# Computed formation energies for crystals that contain ruthenium

This table gives calculated values, not measured ones: the formation energies of 12 crystals that contain ruthenium, obtained with PBEsol in GPAW. We take the mean atomic mass from the formula, not from the calculations.

```
crystal             formation energy (eV/atom)  mean atomic mass (u)
Sc2RuN2O2 (P-6m2)                       −1.630                 35.86
Al6NiPt2Ru3 (Cmmm)                      −0.816                 76.16
Nb3Al7Ru2 (Fmmm)                        −0.240                 55.81
HfRu2MoO8 (P2/m)                        −1.823                 50.38
Ir2RuMoSi8 (P2/m)                       −0.314                 67.18
Al6CoNiRu (P-3m1)                       −0.320                 42.29
NbCo2Ru (Pmm2)                          −0.178                 77.96
TaRu2W (Pmmm)                           −0.043                141.73
Ni2RhRu (P3m1)                           0.104                 80.34
ZrRuO4 (I4_1md)                         −2.180                 42.72
Ba3Mn2RuO9 (R3m)                        −2.145                 51.13
Mg3Ru2 (P4_132)                         −0.086                 55.01
```

Where the formation energy is higher, the mean atomic mass is mostly higher too. Counter to this tendency, the mean atomic mass of Al6CoNiRu (42.29 u) is lower than that of Ba3Mn2RuO9 (51.13 u), even though the formation energy of Al6CoNiRu is higher (−0.320 eV/atom vs −2.145 eV/atom). Ni2RhRu has the highest formation energy in the table, at 0.104 eV/atom, and ZrRuO4 the lowest, at −2.180 eV/atom. The 4 crystals that contain oxygen have a mean formation energy of −1.945 eV/atom, the others a mean of −0.237 eV/atom.